The workflow computed volume per atom and density for 10 crystals of space group R3m. It used PBE+D3 as the method and CP2K 2026.2 as the program. The results are collected in the following table. The mean atomic mass is fixed by the composition. The calculations play no part in it.

| crystal | mean atomic mass (u) | volume per atom (Å³) | density (g/cm³) |
|---|---|---|---|
| CdSiN2 | 42.13 | 12.4 | 5.7 |
| AlGaAsP | 50.65 | 21.9 | 3.8 |
| GaInS2 | 62.17 | 24.2 | 4.3 |
| GaInSeS | 73.89 | 25.9 | 4.7 |
| AlGaSbAs | 73.35 | 26.6 | 4.6 |
| GaInSe2 | 85.62 | 27.5 | 5.2 |
| CdSnAsP | 84.25 | 27.7 | 5.1 |
| Ga6InSb5As2 | 92.27 | 28.8 | 5.3 |
| In4SbAsP2 | 89.74 | 29.2 | 5.1 |
| Ga2In2Sb3P | 95.67 | 30.4 | 5.2 |

The volume per atom and the mean atomic mass mostly rise together. Where the volume per atom is larger, the mean atomic mass is usually higher too. AlGaSbAs and GaInSeS are an example of an exception. Although the volume per atom of AlGaSbAs is larger, at 26.6 Å³ against 25.9 Å³, its mean atomic mass is lower, at 73.35 u against 73.89 u.